I have now computed elastic constant C12, elastic constant C33, elastic constant C13 and mean nearest-neighbour distance for 13 crystals of space group P-6m2 with PET-OMAD-S, running UPET 0.3.1, and the results are collected in the following table.

\begin{tabular}{lrrrr}
\hline
crystal & C12 (GPa) & C33 (GPa) & C13 (GPa) & mean nearest-neighbour distance (Å) \\
\hline
BaNaAs & 36.56 & 54.65 & 8.5 & 3.0514 \\
CaLiY6 & 22.31 & 58.49 & 16.5 & 3.4845 \\
Sn2SbI & 21.09 & 65.75 & 28.3 & 3.1374 \\
LuMg6Sc & 34.87 & 90.80 & 17.1 & 3.1583 \\
LaSb2As3 & 54.09 & 115.04 & 49.3 & 2.9221 \\
CdPt2Sn & 119.99 & 252.03 & 94.3 & 2.7328 \\
Nb4Se3S & 103.08 & 258.15 & 135.8 & 2.5447 \\
TiAlMoC & 89.22 & 288.72 & 95.4 & 2.2679 \\
Zr3MoN4 & 164.86 & 411.98 & 174.6 & 2.2071 \\
Zr2HfN3 & 147.29 & 454.71 & 116.1 & 2.2567 \\
ZrHf3N4 & 153.75 & 468.31 & 121.9 & 2.2460 \\
Mo2BAs & 121.63 & 494.53 & 159.0 & 2.3392 \\
W3MoN4 & 220.38 & 575.62 & 281.5 & 2.1742 \\
\hline
\end{tabular}

CaLiY6 comes out with the largest mean nearest-neighbour distance in the table, 3.4845 Å, while the smallest mean nearest-neighbour distance, 2.1742 Å, belongs to W3MoN4. Broadly, a crystal with a higher elastic constant C12 has a smaller mean nearest-neighbour distance in these results. The trend fails for CdPt2Sn and TiAlMoC. CdPt2Sn leads in elastic constant C12, 119.99 GPa to 89.22 GPa, and yet its mean nearest-neighbour distance of 2.7328 Å is larger than the 2.2679 Å of TiAlMoC.